The lattice parameter a and band gap of crystals of space group P3m1 that contain oxygen

For this report I calculated the lattice parameter a and band gap of 10 crystals of space group P3m1 that contain oxygen, using LDA in Quantum ESPRESSO, and the results are gathered in the table below.

```
crystal   a (Å)  band gap (eV)
La5YO9    3.847           3.72
CaZrO3    3.521           3.58
La5ScO9   3.825           3.21
La5AlO9   3.812           2.48
HfTiGeO6  3.435           1.54
MgZn2O3   3.189           1.31
CdNiO2    3.259           0.00
ZnCdO2    3.324           0.00
CdCuO2    3.265           0.00
HfTiNbO6  3.483           0.00
```

If the table is split into the 3 crystals that contain cadmium and the remainder, the mean band gap is 0.00 eV for the first group and 2.26 eV for the second. The data suggest that the lattice parameter a tends to increase with the band gap, even if not every crystal follows this. One exception concerns MgZn2O3 and ZnCdO2. The band gap is larger for MgZn2O3 (1.31 eV) than for ZnCdO2 (0.00 eV), while the lattice parameter a of MgZn2O3, at 3.189 Å, is smaller than that of ZnCdO2, at 3.324 Å.